For 9 crystals that contain gold, the density and minimum direct gap below were computed with rev-vdW-DF2 using Quantum ESPRESSO.

\begin{tabular}{lrrr}
\hline
crystal & structure & density (g/cm³) & minimum direct gap (eV) \\
\hline
AuCl & P4\_2/ncm & 7.8 & 1.730 \\
AuI & P4\_2/ncm & 8.3 & 1.556 \\
AuBr & P4\_2/ncm & 8.3 & 1.389 \\
AuCl3 & P2\_1/c & 4.8 & 1.117 \\
AuAsF4 & Cmmm & 5.8 & 0.982 \\
AuBiNF & P3m1 & 9.8 & 0.828 \\
AuBiNCl & R3m & 9.5 & 0.602 \\
AuSbF4 & Cmmm & 5.9 & 0.544 \\
AuBiF4 & Cmmm & 6.9 & 0.439 \\
\hline
\end{tabular}

Of all entries, AuBiNF has the highest density, at 9.8 g/cm³, while AuCl3 has the lowest, at 4.8 g/cm³. Sorting by density gives no clear order in minimum direct gap. Going down the group, the density rises throughout: AuAsF4 5.8 g/cm³, AuSbF4 5.9 g/cm³, AuBiF4 6.9 g/cm³. Averaged over the 3 crystals that contain bismuth, the density is 8.7 g/cm³, against 6.8 g/cm³ for the remainder.